This table brings together the minimum direct gaps of 12 crystals that contain aluminium. The numbers come from calculations with PBE+D3 in PySCF 2.15.1. Structural relaxation was done in a separate step with PBE, ahead of these calculations. The mean atomic mass listed for each crystal is fixed by its formula and is not an outcome of the calculations.

```json
[
  {"crystal": "GaAlAs2 (Pmn2_1)", "minimum direct gap (eV)": 0.930, "mean atomic mass (u)": 61.6},
  {"crystal": "Al2AsP (P-4m2)", "minimum direct gap (eV)": 1.556, "mean atomic mass (u)": 40.0},
  {"crystal": "GaAlN2 (P3m1)", "minimum direct gap (eV)": 2.619, "mean atomic mass (u)": 31.2},
  {"crystal": "Al2AsP (P3m1)", "minimum direct gap (eV)": 1.858, "mean atomic mass (u)": 40.0},
  {"crystal": "AlGa3P4 (P3m1)", "minimum direct gap (eV)": 1.406, "mean atomic mass (u)": 45.0},
  {"crystal": "GaAlSb2 (Pmn2_1)", "minimum direct gap (eV)": 0.502, "mean atomic mass (u)": 85.1},
  {"crystal": "AlInAsP (Pmm2)", "minimum direct gap (eV)": 0.896, "mean atomic mass (u)": 61.9},
  {"crystal": "Al2O3 (R-3c)", "minimum direct gap (eV)": 5.720, "mean atomic mass (u)": 20.4},
  {"crystal": "Ga3AlAs4 (P3m1)", "minimum direct gap (eV)": 0.397, "mean atomic mass (u)": 67.0},
  {"crystal": "GaAlN2 (Pmn2_1)", "minimum direct gap (eV)": 2.612, "mean atomic mass (u)": 31.2},
  {"crystal": "AlGa2InO6 (R3)", "minimum direct gap (eV)": 2.522, "mean atomic mass (u)": 37.7},
  {"crystal": "GaAlP2 (Pmn2_1)", "minimum direct gap (eV)": 1.675, "mean atomic mass (u)": 39.7}
]
```

On the whole, the minimum direct gap and the mean atomic mass run against each other: where the minimum direct gap is larger, the mean atomic mass tends to be lower. Compare Al2AsP (P3m1) with GaAlP2: the minimum direct gap is larger for Al2AsP (P3m1) (1.858 eV against 1.675 eV), while the mean atomic mass is higher (40.0 u against 39.7 u). The mean minimum direct gap is 1.127 eV among the 5 crystals that contain arsenic and 2.437 eV among the rest.